### Aluminium-doped crystals that contain nitrogen and their substitution energy and distance to the site's neighbours

Calculations with MACE-MPA-0, carried out in MACE, yielded the substitution energy and distance to the site's neighbours of the 8 aluminium-doped crystals that contain nitrogen shown in the table.

```
crystal	crystal structure	defect	substitution energy (eV)	mean distance to neighbours (Å)
BN	zinc blende	Al-doped, cell of 54 atoms	2.5	1.76
Sr2ZnN2	I4/mmm	Al-doped, cell of 25 atoms	-0.7	1.77
SiGeN2O	P2_1	Al-doped, cell of 30 atoms	0.3	1.83
Si2GeN4	Pm	Al-doped, cell of 28 atoms	-1.7	1.85
Zn3N2	Ia-3	Al-doped, cell of 40 atoms	-2.1	1.94
HfN	rock salt	Al-doped, cell of 32 atoms	2.3	2.12
Sc3InN4	I4/mmm	Al-doped, cell of 32 atoms	-2.4	2.17
YSc2N3	P-3m1	Al-doped, cell of 24 atoms	2.6	2.23
```

No consistent connection is found here between distance to the site's neighbours and substitution energy. The energies listed are for neutral defects, the atoms being exchanged with the pure elements.